The table below gives the net spin moments per atom of 9 crystals that contain calcium, calculated with r2SCAN in VASP 6.6.1. Note on method: the structures were relaxed with PBE+U ahead of, and independently of, the calculations reported here. The mean atomic mass listed here requires no calculation beyond averaging the atomic masses in the formula. These results do not establish that all the crystals listed can be made, and some of them exist only on paper.

| crystal | structure | mean atomic mass (u) | net moment per atom (μB) |
|---|---|---|---|
| CaMn2B2O6 | I4/mcm | 24.32 | 0.00 |
| CaFe4O7 | C2/c | 31.29 | 0.00 |
| CaFeF5 | P2_1/c | 27.27 | 0.00 |
| Ca2CrP2O9 | P2_1/m | 24.15 | 0.14 |
| Ca3CrRuO6 | C2/c | 33.57 | 0.18 |
| Ca4Fe8NiO17 | P1 | 31.26 | 0.40 |
| Ba4CaCr5O15 | P4/m | 43.57 | 0.40 |
| CaCoGeO4 | Pnma | 33.66 | 0.43 |
| CaTa2Mn2O9 | Cmc2_1 | 46.85 | 0.57 |

Taken as a whole, the table suggests that a higher mean atomic mass usually accompanies a larger net spin moment per atom. One departure from the trend involves Ca2CrP2O9 and CaFe4O7. The net spin moment per atom is 0.14 μB for Ca2CrP2O9 and 0.00 μB for CaFe4O7, whereas the mean atomic mass is 24.15 u and 31.29 u respectively, so the mean atomic mass of Ca2CrP2O9 is lower despite its larger net spin moment per atom.